## Crystals that contain nitrogen and their calculated mean nearest-neighbour distance, longitudinal speed of sound and effective hole mass

For 9 crystals that contain nitrogen, the mean nearest-neighbour distance, longitudinal speed of sound and effective hole mass given in the table were obtained from PBEsol calculations performed with the unnamed plane-wave code.

| crystal | mean nearest-neighbour distance (Å) | longitudinal speed of sound (km/s) | hole mass (mₑ) |
|---|---|---|---|
| Th2BrN2Cl (P4mm) | 2.6346 | 4.0 | 1.093 |
| Al2Ga3InAs4N2 (Cm) | 2.1286 | 5.5 | 0.503 |
| Ba2SiGeN4 (I-4) | 2.0244 | 5.6 | 1.042 |
| YIn4N5 (C2/m) | 2.2975 | 6.2 | 0.481 |
| MgGePN (P3m1) | 2.0179 | 6.2 | 0.321 |
| SrTaNO2 (I4/mcm) | 2.1353 | 6.6 | 0.375 |
| W2PN3 (Cm) | 1.7241 | 6.8 | 0.494 |
| AlGa3In2N6 (P31m) | 1.9502 | 6.8 | 0.388 |
| Sc5GaN6 (P-6m2) | 2.1084 | 8.0 | 0.309 |

Of all entries, Sc5GaN6 shows the highest longitudinal speed of sound, 8.0 km/s, and Th2BrN2Cl the lowest, 4.0 km/s. In general, a larger effective hole mass goes along with a lower longitudinal speed of sound in this set. This trend does not hold for every pair, however. Of W2PN3 and MgGePN, W2PN3 has the larger effective hole mass (0.494 mₑ against 0.321 mₑ), yet its longitudinal speed of sound (6.8 km/s) is higher than that of MgGePN (6.2 km/s).